Calculated mean nearest-neighbour distance, Young's modulus and Debye temperature for crystals that contain phosphorus

Listed below are 8 crystals that contain phosphorus with their mean nearest-neighbour distance, Young's modulus and Debye temperature. All values were calculated with GFN1-xTB in tblite 0.8.0.

| crystal | structure | mean nearest-neighbour distance (Å) | Young's modulus (GPa) | elastic Debye temperature (K) |
|---|---|---|---|---|
| B4AsP3 | R3m | 1.987 | 314.1 | 869 |
| Al2Ga2BP5 | R3m | 2.294 | 100.1 | 441 |
| AlP | wurtzite | 2.407 | 93.2 | 485 |
| Al5AsP4 | I-4m2 | 2.399 | 92.4 | 447 |
| Al3Ga3SbAs3P2 | Cm | 2.423 | 75.1 | 306 |
| In6P5N | C222 | 2.465 | 67.7 | 264 |
| GaIn4AsP4 | R3m | 2.531 | 64.7 | 257 |
| In4AsP2N | P-42m | 2.410 | 53.5 | 225 |

Where the Young's modulus is higher, the mean nearest-neighbour distance is mostly smaller. An exception is seen with In6P5N and In4AsP2N: In6P5N has the higher Young's modulus (67.7 GPa against 53.5 GPa), yet its mean nearest-neighbour distance (2.465 Å) is larger than that of In4AsP2N (2.410 Å). The mean nearest-neighbour distance ranges from 1.987 Å for B4AsP3 to 2.531 Å for GaIn4AsP4.

These results say nothing about whether each crystal can be made, and some of the crystals exist only on paper.